Here 14 crystals that contain antimony are listed with elastic constant C12, estimated Vickers hardness, mean nearest-neighbour distance and elastic constant C13. These values were calculated in MACE with MACE-MPA-0.

| crystal | structure | C12 (GPa) | estimated Vickers hardness (GPa) | mean nearest-neighbour distance (Å) | C13 (GPa) |
|---|---|---|---|---|---|
| Al3SbP2 | P3m1 | 53.9 | 5.17 | 2.4169 | 48 |
| Al5SbAs2P2 | I-4m2 | 42.1 | 5.51 | 2.4436 | 65 |
| Ga2InB2Sb5 | R3m | 32.4 | 3.38 | 2.4689 | 41 |
| Al3InSbAs3 | R3m | 41.9 | 3.74 | 2.5395 | 38 |
| Ga2InBSb4 | P3m1 | 36.5 | 3.45 | 2.5624 | 33 |
| AlGa2Sb2As | P3m1 | 34.9 | 4.02 | 2.5777 | 28 |
| In4SbAsP2 | P-4m2 | 30.7 | 3.23 | 2.6463 | 46 |
| GaIn2Sb2P | I-4m2 | 23.2 | 3.35 | 2.6516 | 41 |
| AlGa2Sb3 | P3m1 | 33.8 | 3.86 | 2.6827 | 27 |
| In5SbAs4 | I-4m2 | 24.4 | 2.90 | 2.7067 | 42 |
| In3SbAs2 | I-4m2 | 23.5 | 2.83 | 2.7236 | 40 |
| Al2In5Sb7 | R3m | 29.6 | 2.79 | 2.7803 | 24 |
| GaIn3Sb4 | R3m | 29.4 | 2.82 | 2.7964 | 24 |
| InSb | wurtzite | 33.0 | 2.70 | 2.8569 | 22 |

Crystals with a higher elastic constant C12 mostly have a higher estimated Vickers hardness as well. The rule has exceptions. One exception is InSb. Its elastic constant C12 of 33.0 GPa exceeds the 23.2 GPa of GaIn2Sb2P. Its estimated Vickers hardness, 2.70 GPa, is nevertheless lower than the 3.35 GPa of GaIn2Sb2P. Compare Al5SbAs2P2 and Al3InSbAs3. Their elastic constant C12 is almost equal: 42.1 GPa and 41.9 GPa. Their estimated Vickers hardness is not: 5.51 GPa and 3.74 GPa.